I have now computed elastic constant C12 and formation energy for 14 crystals of space group Im-3m with SevenNet-l3i5, running SevenNet, and the results are collected in the following table.

| crystal | C12 (GPa) | formation energy (eV/atom) |
|---|---|---|
| Cd7Pd3 | 55.7 | −0.226 |
| Al7Pd3 | 95.3 | −0.588 |
| Zr4Ni7Ge6 | 114.9 | −0.695 |
| Fe7Ru | 124.8 | 0.037 |
| Ti3Co5 | 152.8 | −0.368 |
| Ti3Ni5 | 166.3 | −0.346 |
| Co7Ru | 173.0 | 0.151 |
| Ti3Ru5 | 207.4 | −0.481 |
| Fe5Mo3 | 208.7 | 0.056 |
| Ni7Ru | 233.3 | 0.125 |
| Cu3Ru5 | 237.3 | 0.399 |
| Rh3Ru5 | 255.4 | 0.208 |
| Ni3Ru5 | 271.2 | 0.237 |
| RuW7 | 275.3 | 0.032 |

Among these results, Zr4Ni7Ge6 has the lowest formation energy (−0.695 eV/atom) and Cu3Ru5 the highest formation energy (0.399 eV/atom). As far as I can see, the elastic constant C12 tends to follow the formation energy: where the formation energy is higher, the elastic constant C12 is usually higher too. The trend fails for Fe7Ru and Ti3Ru5. Fe7Ru leads in formation energy, 0.037 eV/atom to −0.481 eV/atom, and yet its elastic constant C12 of 124.8 GPa is lower than the 207.4 GPa of Ti3Ru5. The 8 crystals that contain ruthenium have a mean formation energy of 0.088 eV/atom, while the others average −0.361 eV/atom.